**Computed change in volume per atom, gap between filled and empty levels, maximum atomic spin moment and distance to the site's neighbours of point defects in crystals that contain germanium**

This table collects calculated change in volume per atom, gap between filled and empty levels, maximum atomic spin moment and distance to the site's neighbours for 8 point defects in crystals that contain germanium. The method throughout is PBE, and the program is VASP 6.6.1.

```
crystal    crystal structure                      defect  change in volume (%)  gap between filled and empty levels (eV)  max. spin moment of an atom (μB)  mean distance to neighbours (Å)
MgGeN2                  R-3m  Ag-doped, cell of 28 atoms                  2.67                                     0.000                             0.239                           2.3059
Mg2GeO4                P-3m1   P-doped, cell of 28 atoms                  5.76                                     0.410                             0.301                           2.2120
Mg2SiGeO6                 R3  Bi-doped, cell of 40 atoms                  3.64                                     0.162                             0.173                           2.2090
Si3Ge3N8                  R3  Sb-doped, cell of 28 atoms                  3.58                                     0.000                             0.181                           2.0787
ZrHfGe2O8                I-4  In-doped, cell of 24 atoms                  4.00                                     0.000                             0.089                           2.0556
SiGe3O8                 Cmmm   N-doped, cell of 24 atoms                  0.95                                     0.822                             0.560                           1.8990
Ge3N4                  I-43d  Al-doped, cell of 28 atoms                  0.16                                     0.000                             0.061                           1.8749
Rb2GeS3                 C2/m                     16.7% N                 −5.49                                     0.439                             0.555                           1.8151
```

As a rule, crystals with a larger maximum atomic spin moment also have a larger gap between filled and empty levels, though the tendency is not strict. Compare Ag-doped MgGeN2 with Bi-doped Mg2SiGeO6: the maximum atomic spin moment of Ag-doped MgGeN2 is larger (0.239 μB against 0.173 μB), while its gap between filled and empty levels is smaller (0.000 eV against 0.162 eV). This runs against the tendency.

The maximum atomic spin moment hardly differs between N-doped SiGe3O8 and Rb2GeS3 with 16.7% N, at 0.560 μB and 0.555 μB. Their gaps between filled and empty levels, 0.822 eV and 0.439 eV, differ clearly. Of the crystals listed, 3 contain nitrogen. Their mean gap between filled and empty levels is 0.000 eV, while that of the others is 0.367 eV.